Using SIESTA 5.4.2 with vdW-DF-C09, the density and lattice parameter a were computed for 6 crystals of space group P-6m2 that contain phosphorus. The table below summarises the results. No calculation was needed for the mean atomic mass, which was derived from the formula of each crystal.

| crystal | density (g/cm³) | mean atomic mass (u) | a (Å) |
|---|---|---|---|
| AlBP2 | 2.08 | 24.9 | 3.6716 |
| TaNbP2 | 8.88 | 84.0 | 3.2962 |
| Fe2GeP | 7.11 | 53.8 | 3.2914 |
| NbPCl | 4.73 | 53.1 | 3.2559 |
| AlBPN | 2.44 | 20.7 | 3.1965 |
| B2PN | 2.35 | 16.7 | 2.9482 |

On the whole, where the lattice parameter a was larger, the mean atomic mass was higher too. Compared with Fe2GeP, AlBP2 had a larger lattice parameter a, 3.6716 Å against 3.2914 Å, and yet a lower mean atomic mass, 24.9 u against 53.8 u, contrary to the tendency.

The crystals TaNbP2 and Fe2GeP had nearly the same lattice parameter a (3.2962 Å and 3.2914 Å) but clearly different values of mean atomic mass (84.0 u and 53.8 u). Of the crystals in the table, AlBP2 had the largest lattice parameter a, at 3.6716 Å, and B2PN the smallest, at 2.9482 Å.